For 11 films with (100) faces that contain gold, the density of states near the Fermi level, surface energy and mean nearest-neighbour distance were calculated with PBEsol, using the unnamed code, and are collected in the following table.

| crystal | crystal structure | film | DOS within 0.2 eV of the Fermi level (states/eV per atom) | surface energy (J/m²) | mean nearest-neighbour distance (Å) |
|---|---|---|---|---|---|
| Ag8Au(100) | I4/mmm | 8.6 Å | 0.32 | 1.19 | 2.80 |
| AuSn2Sb2(100) | Aea2 | 9.9 Å | 0.35 | 0.30 | 2.74 |
| SrZnAu5(100) | I-4m2 | 3.6 Å | 0.36 | 1.08 | 2.77 |
| InAu3BiSb(100) | P2_1/m | 14.8 Å | 0.40 | 0.52 | 2.78 |
| Cu2AuSn3(100) | C2/m | 10.9 Å | 0.43 | 0.85 | 2.62 |
| CuAu5Sn6(100) | C2/m | 13.2 Å | 0.44 | 0.80 | 2.73 |
| CoAuSi2(100) | Pmn2_1 | 7.0 Å | 0.45 | 1.56 | 2.27 |
| AuSn2(100) | Pbca | 6.9 Å | 0.48 | 0.70 | 2.72 |
| AgAu2Pt3(100) | C2 | 7.0 Å | 0.84 | 1.37 | 2.75 |
| Nb8Au(100) | I4/mmm | 4.8 Å | 0.90 | 2.88 | 2.69 |
| V8Au(100) | I4/mmm | 4.4 Å | 1.34 | 3.13 | 2.43 |

Of all crystals listed, Ag8Au(100) has the largest mean nearest-neighbour distance, at 2.80 Å, and CoAuSi2(100) the smallest, at 2.27 Å. The mean nearest-neighbour distance and the density of states near the Fermi level broadly run in opposite directions: the crystals with a larger mean nearest-neighbour distance mostly have a lower density of states near the Fermi level. Against this tendency, AgAu2Pt3(100) has a larger mean nearest-neighbour distance than Cu2AuSn3(100) (2.75 Å against 2.62 Å) and still a higher density of states near the Fermi level (0.84 states/eV per atom against 0.43 states/eV per atom). Similar values of mean nearest-neighbour distance, 2.77 Å for SrZnAu5(100) and 2.75 Å for AgAu2Pt3(100), go here with clearly different densities of states near the Fermi level: 0.36 states/eV per atom and 0.84 states/eV per atom.